### Calculated ionisation energy and electron affinity for films that contain antimony

The table lists the ionisation energy and electron affinity of 15 films that contain antimony, calculated with PBE+D3(BJ) in SIESTA 5.4.2. All calculations used structures previously relaxed with PBEsol.

```
crystal,crystal structure,film,ionisation energy (eV),electron affinity (eV)
Al4Ga2Sb3P3(11-20),–,"9 Å, P at the surface",4.9,4.2
InSb(110),–,"12 Å, Sb at the surface",4.4,3.7
GaSb(10-10),wurtzite,11.2 Å,4.3,3.8
Al2GaSb3(11-20),–,"9 Å, Sb at the surface",4.6,3.9
GaInSb2(11-20),P3m1,8.9 Å,4.6,3.6
ZnSb2O6(001),P4_2/mnm,4.7 Å,6.8,5.9
In5Sb3P2(110),–,"12 Å, P at the surface",4.6,4.2
Al4Ga2Sb3As3(11-20),–,"9 Å, As at the surface",4.8,4.0
Al5Sb4As(11-20),R3m,6.4 Å,4.8,4.8
AlIn2Sb3(100),I-4m2,6.8 Å,4.5,4.4
In6SbAs2P3(10-10),P31m,12.8 Å,4.8,3.8
In5Sb3As2(110),–,"12 Å, As at the surface",4.5,4.0
In5Bi2Sb3(110),–,"12 Å, Bi at the surface",4.0,3.4
Al2Ga3Sb2As3(11-20),R3m,6.2 Å,4.8,4.7
Al4Ga2Bi3Sb3(11-20),–,"9 Å, Bi at the surface",4.1,3.6
```

ZnSb2O6(001) has the highest ionisation energy in the table (6.8 eV). The lowest ionisation energy is found for In5Bi2Sb3(110) (4.0 eV). Crystals with a larger electron affinity tend to have a higher ionisation energy. The tendency does not hold for AlIn2Sb3(100) and In6SbAs2P3(10-10). The electron affinity of AlIn2Sb3(100), 4.4 eV, is larger than that of In6SbAs2P3(10-10), 3.8 eV, but its ionisation energy, 4.5 eV, is lower than the 4.8 eV of In6SbAs2P3(10-10).